This table reports calculated formation energy, band gap, density and volume per atom for 20 crystals of four elements. The calculations were made with vdW-DF in SIESTA.

```
crystal              formation energy (eV/atom)  band gap (eV)  density (g/cm³)  volume per atom (Å³)
Mg6ZnCdO8 (C2/m)                          −2.55          2.570             4.41                 10.63
TiNbCN (R3m)                              −1.24          0.000             6.37                 10.86
Ti2NbWO8 (Pm)                             −2.81          0.000             6.00                 11.55
TiTa2CN2 (Cm)                             −1.10          0.000            10.56                 11.79
Zr2Nb4C3N3 (P3m1)                         −1.09          0.000             7.37                 11.86
MgSi2GeN4 (I-4)                           −0.75          0.316             3.60                 12.06
Ta2NbCN2 (Cm)                             −1.06          0.000            11.29                 12.13
Sr2TiRuO6 (I4/m)                          −2.79          0.000             5.49                 12.71
ZrTa2CN2 (Cm)                             −1.12          0.000            10.69                 12.77
Sr2NbRuO6 (I4/m)                          −2.73          0.000             5.82                 13.28
Sr2ZrTiO6 (Fm-3m)                         −3.53          2.358             4.98                 13.69
Sr2ZrRuO6 (I4/m)                          −2.85          0.000             5.60                 13.74
Ti2BiSbO6 (Cm)                            −2.24          0.000             6.06                 14.31
SiGeSnO6 (P1)                             −1.82          2.462             3.92                 14.86
TiNbAl2Ru4 (P4/mmm)                       −0.73          0.000             8.30                 14.99
Ti2Cu3RuW2 (I4mm)                          0.02          0.000            10.41                 15.06
Ti2Cu3IrW2 (I4mm)                         −0.03          0.000            11.63                 15.11
Li4GeS3O (Cmc2_1)                         −1.37          1.606             2.24                 17.52
Ag2Au2TeSe (Amm2)                          0.07          0.000             8.16                 27.70
ZnHg3Se2S2 (P3m1)                         −0.49          0.000             6.66                 27.73
```

Ti2Cu3IrW2 has the highest density in the table, at 11.63 g/cm³, while Li4GeS3O has the lowest, at 2.24 g/cm³. Where one crystal has a higher density than another, its band gap is in most cases smaller. Mg6ZnCdO8 does not fit this tendency: its density is higher than that of Li4GeS3O (4.41 g/cm³ against 2.24 g/cm³), yet its band gap is larger (2.570 eV against 1.606 eV).